# Calculated formation energy and lattice parameter a of crystals of space group P-3m1 that contain nitrogen

What follows is a table of 8 crystals of space group P-3m1 that contain nitrogen. The formation energy and lattice parameter a given for each were calculated in CP2K with rev-vdW-DF2.

| crystal | formation energy (eV/atom) | a (Å) |
|---|---|---|
| TaNbN2 | −1.19 | 2.92 |
| ZrW2N3 | −0.71 | 3.12 |
| ZrNb2N3 | −1.46 | 3.17 |
| HfTaN2 | −1.36 | 3.00 |
| Zr2HfN3 | −2.07 | 3.22 |
| ZrWN2 | −1.02 | 2.94 |
| Zr2TiN3 | −1.99 | 3.17 |
| Zr2SiN3 | −1.25 | 3.01 |

The lattice parameter a spans a range from 2.92 Å for TaNbN2 up to 3.22 Å for Zr2HfN3. Crystals with a larger lattice parameter a tend to have a lower formation energy, though the rule is not without exceptions. One departure from the rule is found in ZrW2N3, whose lattice parameter a of 3.12 Å is larger than the 2.92 Å of TaNbN2, while its formation energy of −0.71 eV/atom is higher than the −1.19 eV/atom of TaNbN2.